### Minimum direct gap and ionisation energy in a set of films with (11-20) faces

The minimum direct gap and ionisation energy shown for the following 9 films with (11-20) faces were obtained by calculation, with PBE0@PBE as the method and GPAW as the code. Structural relaxation was done beforehand, with PBEsol.

| crystal | crystal structure | film | minimum direct gap (eV) | ionisation energy (eV) |
|---|---|---|---|---|
| Al3GaO6(11-20) | R-3 | 9.7 Å | 5.7 | 9.1 |
| LiTaO3(11-20) | R3c | 5.1 Å | 6.4 | 7.9 |
| MgCdS2(11-20) | P3m1 | 4.1 Å | 4.6 | 7.5 |
| Ca2BrCl3(11-20) | P-6m2 | 9.4 Å | 6.1 | 7.4 |
| InAlN2(11-20) | P3m1 | 8.3 Å | 2.8 | 6.5 |
| MgCdTe2(11-20) | P3m1 | 6.9 Å | 3.6 | 6.4 |
| AlTlAsP(11-20) | P3m1 | 6.2 Å | 2.5 | 6.1 |
| Al2B3SbN6(11-20) | – | 9 Å, Sb at the surface | 5.1 | 6.1 |
| Li4PCl(11-20) | R-3m | 10.5 Å | 2.7 | 4.9 |

At 6.4 eV, the minimum direct gap of LiTaO3(11-20) is the largest in the set. At the other end is AlTlAsP(11-20), with 2.5 eV. On the whole, the ionisation energy and the minimum direct gap rise together: a higher ionisation energy mostly goes with a larger minimum direct gap. The trend does not hold for InAlN2(11-20) and Al2B3SbN6(11-20). Although InAlN2(11-20) has a higher ionisation energy (6.5 eV versus 6.1 eV), its minimum direct gap is smaller, at 2.8 eV compared with 5.1 eV.